### Calculated maximum atomic spin moment, density, density of states near the Fermi level and mean nearest-neighbour distance of crystals of space group Pmm2

The table below gives the maximum atomic spin moment, density, density of states near the Fermi level and mean nearest-neighbour distance of 6 crystals of space group Pmm2, calculated with LDA in SIESTA.

| crystal | max. spin moment of an atom (μB) | density (g/cm³) | DOS within 0.2 eV of the Fermi level (states/eV per atom) | mean nearest-neighbour distance (Å) |
|---|---|---|---|---|
| CoRu3 | 0.000 | 12.1 | 1.042 | 2.55 |
| Ba2TiRuO6 | 0.003 | 7.0 | 0.384 | 2.12 |
| Ni3Pd | 0.683 | 10.4 | 1.918 | 2.46 |
| KTiSeO | 0.913 | 3.4 | 0.599 | 2.21 |
| FeNi | 2.457 | 9.1 | 1.068 | 2.43 |
| Fe2NiPt | 2.587 | 12.8 | 0.904 | 2.50 |

The mean nearest-neighbour distance and the density tend to rise together: crystals with a larger mean nearest-neighbour distance mostly show a higher density. An exception can be seen in CoRu3, whose mean nearest-neighbour distance (2.55 Å) is larger than that of Fe2NiPt (2.50 Å), while its density (12.1 g/cm³) is lower than that of Fe2NiPt (12.8 g/cm³).